We calculated the density, mean nearest-neighbour distance and effective electron mass for 9 crystals of space group R-3c and collected the results in the table below. The method was PBEsol, and the program was ABINIT.

```
crystal  density (g/cm³)  mean nearest-neighbour distance (Å)  electron mass (mₑ)
Ga2S3                4.4                               2.3861               0.077
InF3                 4.6                               2.0775               0.492
LiBiO3               7.3                               1.9486               0.525
TeO3                 6.2                               1.9479               0.441
AlInO3               6.3                               1.9421               0.283
AlF3                 3.1                               1.8120               0.543
LuBO3                7.0                               1.5499               0.474
ScBO3                3.5                               1.5281               1.420
GaBO3                5.0                               1.5026               0.591
```

As a rule, a larger mean nearest-neighbour distance went along with a smaller effective electron mass in this table. The rule was a tendency, and it had exceptions. Not all crystals followed this. Compared with AlInO3, InF3 had a larger mean nearest-neighbour distance, 2.0775 Å against 1.9421 Å, and still a larger effective electron mass, 0.492 mₑ against 0.283 mₑ. The largest mean nearest-neighbour distance in the table belonged to Ga2S3, with 2.3861 Å, and the smallest to GaBO3, with 1.5026 Å.